We calculated formation energy and mean nearest-neighbour distance for 13 crystals of space group I4/mmm that contain tin. The method was PET-OMAD-S, and the program was UPET 0.3.1.

```
crystal        formation energy (eV/atom)  mean nearest-neighbour distance (Å)
Sn4Pb4Te3SeS4                     −0.3841                               3.0074
Sn2Pb2Se3S                        −0.4851                               2.9590
Sn4PbS5                           −0.4785                               2.8470
In2AgSn2                           0.0025                               3.1146
Sn4PbSe5                          −0.4593                               2.9628
SnPb4Te5                          −0.3551                               3.1911
Cs2Mg5Sn3                         −0.2550                               3.1262
Si2Sn                              0.3075                               2.6766
In2CuSn2                           0.0462                               2.9929
AuPdSn                            −0.3203                               2.7425
Cd3SnTe4                          −0.2811                               3.0120
Al3Sn                              0.1261                               2.9656
LaScSn                            −0.6534                               3.1320
```

Of all entries, SnPb4Te5 has the largest mean nearest-neighbour distance (3.1911 Å). Si2Sn has the smallest (2.6766 Å). Knowing the formation energy of a crystal here says little about its mean nearest-neighbour distance.